PW91 calculations in FLEUR supply the maximum atomic spin moment and density of states near the Fermi level for the 7 crystals that contain iron of this table. The crystal structures were relaxed with PBE beforehand. No calculation is needed for the mean atomic mass, which the formula fixes.

| crystal | structure | mean atomic mass (u) | max. spin moment of an atom (μB) | DOS within 0.2 eV of the Fermi level (states/eV per atom) |
|---|---|---|---|---|
| Fe2Co3Ni2 | I4mm | 58.0 | 2.53 | 0.98 |
| Zn4FeCu | P6/mmm | 63.5 | 2.40 | 0.53 |
| FePd3 | Cu3Au type | 93.8 | 3.30 | 0.84 |
| FePdB2 | Amm2 | 46.0 | 1.50 | 0.39 |
| FeCo | CsCl type | 57.4 | 2.79 | 0.72 |
| TiFeH2 | Pmma | 26.4 | 0.97 | 0.71 |
| Mn2Fe2N | Cmmm | 47.1 | 2.20 | 1.08 |

At 3.30 μB, the maximum atomic spin moment of FePd3 is the largest in the table. That of TiFeH2, at 0.97 μB, is the smallest. A larger maximum atomic spin moment mostly goes with a higher mean atomic mass. Compared with Zn4FeCu, FeCo has the larger maximum atomic spin moment (2.79 μB against 2.40 μB) and still the lower mean atomic mass (57.4 u against 63.5 u).